The table lists the minimum direct gaps of 12 crystals of space group R3c, calculated with PBEsol in SIESTA 5.4.2. The calculations used structures relaxed beforehand with r2SCAN. No calculation was needed for the mean atomic mass, which followed from the formula.

| crystal | mean atomic mass (u) | minimum direct gap (eV) |
|---|---|---|
| ScAlO3 | 24 | 4.736 |
| AlGaO3 | 29 | 3.995 |
| AlBiO3 | 57 | 2.933 |
| NaNbO3 | 33 | 2.777 |
| AlInO3 | 38 | 2.400 |
| Na3AsSe3 | 54 | 1.899 |
| K3SbSe4 | 69 | 1.440 |
| Au3AsSe3 | 129 | 1.321 |
| Ag3AsSe3 | 91 | 1.170 |
| BiFeO3 | 63 | 0.965 |
| Cu3AsSe3 | 72 | 0.834 |
| Ag3SeNO3 | 58 | 0.671 |

- Across the table, the minimum direct gap ranged from 0.671 eV for Ag3SeNO3 to 4.736 eV for ScAlO3.
- The minimum direct gap mostly fell as the mean atomic mass rose across the table.
- Au3AsSe3 and Ag3SeNO3 went against this tendency. Au3AsSe3 had the higher mean atomic mass (129 u against 58 u), yet its minimum direct gap (1.321 eV) was larger than that of Ag3SeNO3 (0.671 eV).
- The comparison of AlBiO3 with AlInO3 also went against the tendency: with the higher mean atomic mass of the two (57 u against 38 u), AlBiO3 still had the larger minimum direct gap (2.933 eV against 2.400 eV).